Comparing band gap and volume per atom across crystals that contain silver

To get a feel for how such data can be read, we start from a table of 7 crystals that contain silver. Their band gap and volume per atom were calculated with MS0 in VASP.

| crystal | band gap (eV) | volume per atom (Å³) |
|---|---|---|
| AgBiTe2 (P4/mmm) | 0.00 | 28.9 |
| AgBiTe2 (R-3m) | 0.00 | 28.3 |
| NaBeAgSnSe4 (I-4) | 0.59 | 25.3 |
| Sc2AgAsSe2 (I-4m2) | 1.26 | 28.1 |
| Al2AgAsSe2 (I-4m2) | 1.44 | 24.1 |
| AgPN2 (I-42d) | 2.18 | 11.0 |
| AlAgS2 (P6_3/mmc) | 2.30 | 19.7 |

The band gap and the volume per atom generally move in opposite directions here: where the band gap is larger, the volume per atom is usually smaller. An exception can be found in Sc2AgAsSe2 and NaBeAgSnSe4. With 1.26 eV, Sc2AgAsSe2 has a larger band gap than NaBeAgSnSe4 with 0.59 eV, yet its volume per atom (28.1 Å³) is larger than the volume per atom of NaBeAgSnSe4 (25.3 Å³).